This table covers 14 films that contain silver. Their band gap, electron affinity and ionisation energy come from LDA calculations run in CP2K. Before these calculations, all structures had been relaxed with PBEsol.

```
crystal	crystal structure	film	band gap (eV)	electron affinity (eV)	ionisation energy (eV)
CaAgSb(010)	Pnma	4.6 Å	0.48	3.733	4.22
Ag2Te(010)	P2_1/c	6.6 Å	0.49	4.531	5.02
AgAsPI(110)	Pmm2	5.5 Å	0.28	4.773	5.05
Ag2S(100)	Cmcm	7.0 Å	0.64	4.652	5.30
Ag3SnP7(010)	P2_1/m	16.5 Å	0.24	5.066	5.30
Ag2O(111)	Pn-3m	8.1 Å	0.52	5.013	5.53
ZrInAgTe3(010)	P2_1/m	4.1 Å	0.96	4.590	5.55
NaAgCl2(110)	P4/mmm	5.5 Å	1.48	4.112	5.59
InAgS2(11-20)	P3m1	6.1 Å	0.75	4.867	5.61
AlAgO2(11-20)	R-3m	5.8 Å	1.47	4.162	5.63
Ag2GeS3(100)	Cmc2_1	11.7 Å	0.97	4.780	5.75
Ag5Br2Cl3(100)	Immm	7.8 Å	0.79	5.107	5.89
AgHF2(11-20)	R-3m	5.5 Å	1.75	4.471	6.22
Cs2InAgF6(110)	Fm-3m	9.6 Å	1.91	4.425	6.33
```

In most pairs, the crystal with the larger band gap also has the higher ionisation energy. Compare NaAgCl2(110) with Ag5Br2Cl3(100): the band gap is 1.48 eV against 0.79 eV, while the ionisation energy is 5.59 eV against 5.89 eV, so NaAgCl2(110) has the lower ionisation energy despite the larger band gap. Of all entries, Cs2InAgF6(110) reaches the largest band gap (1.91 eV) and Ag3SnP7(010) the smallest (0.24 eV).